**Calculated band gap and surface energy: films that contain oxygen**

The table below lists the band gap and surface energy of 10 films that contain oxygen, calculated with PBEsol in the unnamed plane-wave code.

| crystal | crystal structure | film | band gap (eV) | surface energy (J/m²) |
|---|---|---|---|---|
| KAg2AsO4(100) | I-42m | 5.9 Å | 0.861 | 0.30 |
| LiTi2O4(010) | Imm2 | 10.0 Å | 0.000 | 0.75 |
| LaInO(100) | P4/nmm | 4.0 Å | 0.000 | 0.78 |
| TiO2(100) | P4_2/mnm | 9.2 Å | 2.447 | 0.80 |
| GeO2(0001) | P3_221 | 7.6 Å | 2.789 | 0.84 |
| ThSeO(100) | P4/nmm | 8.0 Å | 1.682 | 1.07 |
| NbAlO4(010) | Pnc2 | 4.6 Å | 3.910 | 1.20 |
| HfO2(110) | Pca2_1 | 3.6 Å | 4.185 | 1.24 |
| ZnGeO3(11-20) | R-3 | 10.0 Å | 1.879 | 1.27 |
| SiO2(110) | rutile | 11.9 Å | 3.967 | 1.31 |

The surface energy ranges from 0.30 J/m² for KAg2AsO4(100) to 1.31 J/m² for SiO2(110). Crystals with a larger band gap tend to have a higher surface energy as well. Not every pair fits. Take TiO2(100) (band gap 2.447 eV, surface energy 0.80 J/m²) and ThSeO(100) (band gap 1.682 eV, surface energy 1.07 J/m²): TiO2(100) has the larger band gap, yet its surface energy is lower.